**Band gap and electron affinity across films with (010) faces**

Below are calculated band gap and electron affinity for 7 films with (010) faces. Method: PBE, program: VASP. The crystal structures were relaxed with PBEsol beforehand.

```
crystal,crystal structure,film,band gap (eV),electron affinity (eV)
Si2CN4(010),P2_1/m,4.1 Å,0.732,4.8
GaAlAs2(010),Cm,10.1 Å,0.750,4.4
Bi4PClO4(010),C2/m,3.8 Å,1.014,3.3
ZnSiS3(010),Cc,22.2 Å,1.749,4.2
ZrO2(010),P2_1/c,10.4 Å,1.962,1.6
MgGeN2(010),Pna2_1,10.0 Å,2.178,3.3
Y2HfSiO7(010),Cm,4.6 Å,3.172,1.6
```

There is a rough inverse trend. A larger electron affinity usually comes with a smaller band gap. This does not hold for ZnSiS3(010) and Bi4PClO4(010), though: the electron affinity of ZnSiS3(010) is larger (4.2 eV compared with 3.3 eV), yet its band gap is larger than that of Bi4PClO4(010) (1.749 eV compared with 1.014 eV). Y2HfSiO7(010) has the largest band gap in the table at 3.172 eV, and Si2CN4(010) the smallest at 0.732 eV.